### Calculated surface energy and mean nearest-neighbour distance for films that contain magnesium

Each row of the table is one of 13 films that contain magnesium, and the columns give the surface energy and mean nearest-neighbour distance. These numbers were not measured but calculated, with rigid-ion Morse in LAMMPS.

| crystal | crystal structure | film | surface energy (J/m²) | mean nearest-neighbour distance (Å) |
|---|---|---|---|---|
| Mg4ZnO5(110) | I4/mmm | 8.5 Å | 1.08 | 2.0994 |
| Mg3Zn2O5(110) | I4/mmm | 4.3 Å | 1.05 | 2.0879 |
| MgO(110) | rock salt | 8.8 Å | 2.02 | 2.0619 |
| Mg2ZnO3(11-20) | P-3m1 | 6.0 Å | 1.97 | 2.0164 |
| MgZnO2(11-20) | P-6m2 | 7.0 Å | 1.15 | 1.9902 |
| Mg2Sn3O8(100) | C2/m | 4.9 Å | 0.62 | 1.9901 |
| MgSnO3(0001) | R-3 | 4.6 Å | 0.92 | 1.9733 |
| MgCoO2(100) | Pmn2_1 | 6.6 Å | 1.24 | 1.9415 |
| Mg2SnO4(010) | Pbam | 4.9 Å | 1.25 | 1.9206 |
| MgTiO3(001) | C2/m | 11.8 Å | 1.02 | 1.8859 |
| MgGeO3(10-11) | R-3 | 16.4 Å | 1.93 | 1.8503 |
| MgTi2O5(001) | Cmcm | 9.9 Å | 1.41 | 1.8401 |
| MgSiO3(0001) | R-3 | 4.6 Å | 1.46 | 1.8363 |

The mean nearest-neighbour distance spans a range from 1.8363 Å for MgSiO3(0001) up to 2.0994 Å for Mg4ZnO5(110). These are the smallest and largest values in the table. Sorting the crystals by surface energy does not bring any order into the mean nearest-neighbour distance. In this table, the two properties are not clearly related.